### Table of elastic constant C33, elastic constant C13 and minimum optical phonon frequency, crystals of space group P3m1

This table covers 14 crystals of space group P3m1. The columns give elastic constant C33, elastic constant C13 and minimum optical phonon frequency, calculated with PET-OMAD-S in UPET 0.3.1.

| crystal | C33 (GPa) | C13 (GPa) | min. optical phonon at Γ (cm⁻¹) |
|---|---|---|---|
| MgAl2GeC | 125 | 54 | 170.24 |
| CaGaGeH | 63 | 27 | 143.36 |
| AlGa2BN4 | 460 | 118 | 111.95 |
| CuBSe2 | 207 | 58 | 83.89 |
| CaAl2GaAs | 75 | 35 | 82.44 |
| AuPdSnSb | 170 | 76 | 66.09 |
| TaW2MoN4 | 569 | 257 | 49.05 |
| Ge7C | 167 | 40 | 47.31 |
| TaW2Mo3N6 | 561 | 262 | 35.72 |
| In2BSb2P | 132 | 42 | 35.24 |
| YAl2Ga3N6 | 324 | 90 | 32.97 |
| In4B2Sb3P3 | 141 | 40 | 23.51 |
| HgPd5 | 274 | 140 | 20.30 |
| GeSn2Pb | 74 | 27 | 19.94 |

TaW2MoN4 has the highest elastic constant C33 in the table, 569 GPa. The lowest elastic constant C33 belongs to CaGaGeH, with 63 GPa. A higher elastic constant C33 mostly goes with a higher elastic constant C13. Ge7C does not follow this. Its elastic constant C33 is higher than that of MgAl2GeC, 167 GPa against 125 GPa. Yet its elastic constant C13 is lower: 40 GPa against 54 GPa. Split the table by whether the crystals contain nitrogen. The 4 that do have a mean elastic constant C33 of 478 GPa. The others have a mean of 143 GPa.